The table lists the bulk modulus, Poisson's ratio and Debye temperature of 12 crystals of space group R3, as calculated with PET-OMAD-S in UPET 0.3.1. Unlike the other columns, the mean atomic mass follows directly from the formula.

```
crystal	bulk modulus (GPa)	Poisson's ratio	mean atomic mass (u)	elastic Debye temperature (K)
Y2Sc3GaN6	147.0	0.324	39	494.65
Pd4TeSe7	88.8	0.393	92	203.00
Ga7Sb3P4	64.3	0.257	70	316.56
Pd4Te5Se3	83.8	0.369	108	205.06
Al3GaO6	231.0	0.258	25	858.47
Ba3Al3SiGe2H3	47.6	0.198	56	339.41
Pd4Se5S3	93.8	0.408	76	208.57
Ag6BiPS6	38.9	0.406	77	138.38
ZrSi5C6	193.2	0.245	25	829.91
Si3Sn3N8	173.4	0.322	39	523.26
Si5GeSnC5	167.0	0.221	33	730.27
Ta3Nb3GaPt	183.8	0.322	136	306.35
```

The highest bulk modulus in the table is found for Al3GaO6 (231.0 GPa), the lowest for Ag6BiPS6 (38.9 GPa). A tendency can be seen for the Debye temperature to be higher in crystals whose bulk modulus is higher. Pd4TeSe7 and Ba3Al3SiGe2H3 go against this. Although the bulk modulus of Pd4TeSe7 (88.8 GPa) is higher than that of Ba3Al3SiGe2H3 (47.6 GPa), a lower Debye temperature is obtained for Pd4TeSe7: 203.00 K against 339.41 K. It should be kept in mind that some of these crystals exist only on paper. Calculations of this kind do not establish whether they can be made.